**Volume per atom and density of crystals of space group P3m1**

For 12 crystals of space group P3m1, the table gives the volume per atom and density. These are calculated values, obtained with PBE in the unnamed plane-wave code. We include the mean atomic mass for reference. It comes from the chemical formula, not from the calculations.

| crystal | volume per atom (Å³) | mean atomic mass (u) | density (g/cm³) |
|---|---|---|---|
| KBr | 44.52 | 59.50 | 2.2 |
| Cd2HgTe3 | 36.43 | 134.70 | 6.1 |
| Al3InSb4 | 31.62 | 85.35 | 4.5 |
| Mg4Se | 30.70 | 35.24 | 1.9 |
| MgCd2S3 | 25.03 | 57.55 | 3.8 |
| Mg3Sn3N | 21.29 | 63.29 | 4.9 |
| MgZn2S3 | 21.12 | 41.87 | 3.3 |
| GaB3Sb4 | 20.79 | 73.65 | 5.9 |
| Mg2Si3N3 | 13.09 | 21.86 | 2.8 |
| LuAl3N4 | 11.67 | 38.99 | 5.5 |
| TiAl2N3 | 11.21 | 23.98 | 3.6 |
| Be5GeN2 | 9.33 | 18.21 | 3.2 |

On the whole, the mean atomic mass is higher where the volume per atom is larger, although this is a tendency and not a strict rule. Mg4Se and GaB3Sb4 go against the tendency. Although the volume per atom of Mg4Se is larger (30.70 Å³ versus 20.79 Å³), its mean atomic mass is lower than that of GaB3Sb4 (35.24 u versus 73.65 u). The volume per atom is largest for KBr, at 44.52 Å³, and smallest for Be5GeN2, at 9.33 Å³. Splitting the table in two, we find a mean volume per atom of 13.32 Å³ for the 5 crystals that contain nitrogen and of 30.03 Å³ for the rest.